# Calculated Poisson's ratio, shear modulus, volume per atom and Debye temperature of crystals of space group Fmm2

For 16 crystals of space group Fmm2, the Poisson's ratio, shear modulus, volume per atom and Debye temperature were calculated with PET-MAD-S 1.6, using UPET. The table collects the results. Calculations of this kind do not show whether all of these crystals can be made. Some of them exist only on paper.

| crystal | Poisson's ratio | shear modulus (GPa) | volume per atom (Å³) | elastic Debye temperature (K) |
|---|---|---|---|---|
| Al2GaBN4 | 0.2620 | 125.2 | 9.408 | 856 |
| Ta2W2C3N | 0.2333 | 182.1 | 10.843 | 521 |
| Ta2W2CN3 | 0.2375 | 180.2 | 10.574 | 515 |
| Si9Ge2Sn | 0.2731 | 39.3 | 22.825 | 414 |
| Sc3AlGa4P8 | 0.3611 | 23.1 | 22.448 | 320 |
| Cu12SiGeSn2 | 0.3387 | 43.4 | 13.030 | 316 |
| Al3InSb2P2 | 0.2790 | 31.4 | 25.913 | 314 |
| V3GeTe5Se | 0.2499 | 50.7 | 21.045 | 313 |
| ZnCu2SnSe2S2 | 0.3179 | 27.4 | 21.459 | 276 |
| Ga3InSb2As2 | 0.2543 | 31.2 | 27.149 | 262 |
| Cu2HgSiSe2S2 | 0.3253 | 26.1 | 20.869 | 258 |
| TiZnCu2Se2S2 | 0.3777 | 19.9 | 20.296 | 253 |
| AlIn3Sb2P2 | 0.2924 | 26.6 | 28.590 | 253 |
| ZnCu2PbSe2S2 | 0.3332 | 23.6 | 22.284 | 239 |
| GaIn3Sb2As2 | 0.2869 | 24.9 | 30.017 | 226 |
| Th3LaZn2 | 0.3466 | 19.0 | 27.223 | 155 |

As a rule, though not without exceptions, a larger volume per atom goes with a lower Debye temperature in this table. Compare Si9Ge2Sn with TiZnCu2Se2S2: a larger volume per atom for Si9Ge2Sn (22.825 Å³ against 20.296 Å³) comes with a higher Debye temperature (414 K against 253 K). Sc3AlGa4P8 and Cu2HgSiSe2S2 also break the trend. The volume per atom of Sc3AlGa4P8 is larger (22.448 Å³ vs. 20.869 Å³), but its Debye temperature is higher (320 K vs. 258 K). The volume per atom ranges from 9.408 Å³ for Al2GaBN4 to 30.017 Å³ for GaIn3Sb2As2. For the volume per atom, the mean is 10.275 Å³ over the 3 crystals that contain nitrogen and 23.319 Å³ over all others.